The table holds calculated lattice parameter a and density. It covers 13 crystals with the cubic perovskite structure that contain chlorine. The method is PBEsol, and the program is GPAW. The mean atomic mass is not a result of the calculations. It follows from the formula.

```
crystal  a (Å)  density (g/cm³)  mean atomic mass (u)
CsPbCl3  5.604            4.212                  89.3
CsTlCl3  5.450            4.552                  88.7
CsHgCl3  5.277            4.971                  88.0
CsSnCl3  5.495            3.583                  71.6
CsInCl3  5.355            3.828                  70.8
KPbCl3   5.583            3.365                  70.5
CsCdCl3  5.197            4.163                  70.3
KHgCl3   5.232            4.012                  69.2
CsGeCl3  5.198            3.688                  62.4
CsGaCl3  5.096            3.878                  61.8
CsTiCl3  5.000            3.814                  57.4
CsScCl3  5.057            3.648                  56.8
KCdCl3   5.142            3.150                  51.6
```

The lattice parameter a ranges from 5.000 Å for CsTiCl3 to 5.604 Å for CsPbCl3. The lattice parameters a mostly follow the mean atomic masses. A crystal with a higher mean atomic mass usually has a larger lattice parameter a.

CsHgCl3 and KPbCl3 run against this tendency. The mean atomic mass of CsHgCl3 is higher, at 88.0 u against 70.5 u. Yet its lattice parameter a is smaller, at 5.277 Å against 5.583 Å. CsTiCl3 and KCdCl3 likewise break the pattern. The mean atomic mass is higher for CsTiCl3 (57.4 u) than for KCdCl3 (51.6 u). The lattice parameter a of CsTiCl3 (5.000 Å) is still smaller than that of KCdCl3 (5.142 Å). The series CsGaCl3 5.096 Å, CsInCl3 5.355 Å, CsTlCl3 5.450 Å replaces one element by the next one down its group. Each step raises the lattice parameter a.